This memo reports effective hole mass and mean nearest-neighbour distance for 7 crystals that contain thorium. All values come from r2SCAN calculations in the unnamed code.

| crystal | hole mass (mₑ) | mean nearest-neighbour distance (Å) |
|---|---|---|
| ThHfSi2O8 (I-4m2) | 1.2 | 1.737 |
| ThPdSn (half-Heusler) | 0.3 | 2.935 |
| ThSiO4 (I4_1/amd) | 1.3 | 1.760 |
| ThNa2F6 (P-62m) | 2.5 | 2.266 |
| Th2SeN2 (I4/mmm) | 0.4 | 2.558 |
| ThO2 (fluorite) | 1.2 | 2.426 |
| ThCuAgS3 (Cmcm) | 1.0 | 2.494 |

The mean nearest-neighbour distance and the effective hole mass mostly move in opposite directions across the table. One exception is ThNa2F6 compared with ThHfSi2O8. Its mean nearest-neighbour distance is larger (2.266 Å against 1.737 Å), while its effective hole mass is larger (2.5 mₑ against 1.2 mₑ). ThPdSn has the largest mean nearest-neighbour distance in the table, at 2.935 Å, and ThHfSi2O8 the smallest, at 1.737 Å.